Table of defect formation energy, maximum shift of a host atom, outward shift of the neighbours and density of states near the Fermi level for point defects in crystals that contain niobium

The 9 point defects in crystals that contain niobium in this table are compared by defect formation energy, maximum shift of a host atom, outward shift of the neighbours and density of states near the Fermi level. The calculations used PBE and were run in the unnamed code.

```
crystal,crystal structure,defect,defect formation energy (eV),max. shift of a host atom (Å),mean outward shift of neighbours (Å),DOS within 0.4 eV of the Fermi level (states/eV per atom)
Nb3WSi8,Immm,"Nb vacancy (site 2 of 2), cell of 35 atoms",4.81,0.07,-0.041,0.41
TaNb2P3,P-6m2,"P-on-Nb antisite, cell of 24 atoms",4.49,0.08,0.029,0.38
NbWMo2,Cmm2,"W vacancy, cell of 35 atoms",3.79,0.05,-0.017,0.65
NbN,WC type,"Nb vacancy, cell of 53 atoms",3.37,0.12,0.114,0.19
Hf2Nb3WN6,P3m1,"W-on-Hf antisite (site 1 of 2), cell of 48 atoms",2.70,0.05,-0.043,0.32
NbAl10Mo,R-3,"Al-on-Mo antisite, cell of 48 atoms",2.28,0.10,0.059,0.28
TaNb3C3,R3m,"C vacancy (site 1 of 3), +1.5% biaxial strain in the (0001) plane, cell of 27 atoms",1.80,0.08,0.038,0.48
TiTa2NbC4,R3m,"C vacancy (next to 6 Ta), cell of 31 atoms",0.50,0.05,0.034,0.33
TaNbVN3,Amm2,"V-on-Nb antisite, cell of 30 atoms",0.12,0.04,-0.032,0.17
```

Sorted by outward shift of the neighbours, the crystals fall roughly into the same order by maximum shift of a host atom. A larger outward shift of the neighbours usually comes with a larger maximum shift of a host atom. Compare the W vacancy in NbWMo2 (outward shift of the neighbours -0.017 Å, maximum shift of a host atom 0.05 Å) with the Nb vacancy in Nb3WSi8 (outward shift of the neighbours -0.041 Å, maximum shift of a host atom 0.07 Å). The outward shift of the neighbours is larger for the W vacancy in NbWMo2, but the maximum shift of a host atom is smaller, contrary to the tendency. Of the crystals listed, the Nb vacancy in NbN has the largest maximum shift of a host atom, 0.12 Å, and the V-on-Nb antisite in TaNbVN3 has the smallest, 0.04 Å.

Defect energies are for neutral defects, with atoms exchanged with the pure elements.